**On the change in volume per atom and density of states near the Fermi level of point defects in crystals that contain silicon**

Calculated values of the change in volume per atom and density of states near the Fermi level are given below for 6 point defects in crystals that contain silicon. They were obtained with revPBE, using SIESTA.

| crystal | crystal structure | defect | change in volume (%) | DOS within 0.4 eV of the Fermi level (states/eV per atom) |
|---|---|---|---|---|
| CoNiSi4 | R-3m | Pt-doped, cell of 24 atoms | 3.67 | 0.229 |
| BaIn4Si3 | P4/mmm | 8.33% Ge | 0.62 | 0.484 |
| Co2NiRuSi8 | P4/mmm | Zn-doped, cell of 24 atoms | 3.28 | 0.308 |
| Ca3LaSi8 | P-4m2 | 12.5% Al | 0.88 | 0.298 |
| Si5Sn3 | R3m | 8.33% Sb, +1.6% biaxial strain in the (0001) plane | 0.27 | 0.135 |
| Cr3Si | Pm-3n | 25% Ga | 1.51 | 0.724 |

The highest density of states near the Fermi level in the table is found for Cr3Si with 25% Ga (0.724 states/eV per atom), and the lowest density of states near the Fermi level for Si5Sn3 with 8.33% Sb (0.135 states/eV per atom). When the entries are compared, no systematic connection is found between the change in volume per atom and the density of states near the Fermi level.